Crystals of the CdI2 type: calculated lattice parameter c and density

Below are calculated values of the lattice parameter c and density for 9 crystals of the CdI2 type, obtained with CHGNet 0.3.0 in the chgnet package.

```json
[
  {"crystal": "Ti2O", "c (Å)": 4.78, "density (g/cm³)": 4.95},
  {"crystal": "Pt2Rh", "c (Å)": 6.81, "density (g/cm³)": 17.90},
  {"crystal": "Al2Cu", "c (Å)": 6.29, "density (g/cm³)": 4.41},
  {"crystal": "RhRu2", "c (Å)": 6.63, "density (g/cm³)": 11.98},
  {"crystal": "IrRu2", "c (Å)": 6.66, "density (g/cm³)": 15.38},
  {"crystal": "BaSi2", "c (Å)": 5.44, "density (g/cm³)": 4.14},
  {"crystal": "Cu2Ir", "c (Å)": 6.40, "density (g/cm³)": 13.45},
  {"crystal": "Nb2C", "c (Å)": 4.94, "density (g/cm³)": 7.60},
  {"crystal": "PdTe2", "c (Å)": 5.29, "density (g/cm³)": 7.87}
]
```

The lattice parameter c and the density broadly rise together: a larger lattice parameter c usually comes with a higher density. Al2Cu and Nb2C run against this tendency. Although the lattice parameter c of Al2Cu is larger, 6.29 Å as against 4.94 Å, its density (4.41 g/cm³) is lower than that of Nb2C (7.60 g/cm³). At one end of the range sits Pt2Rh, whose density is 17.90 g/cm³, and at the other end sits BaSi2, with 4.14 g/cm³.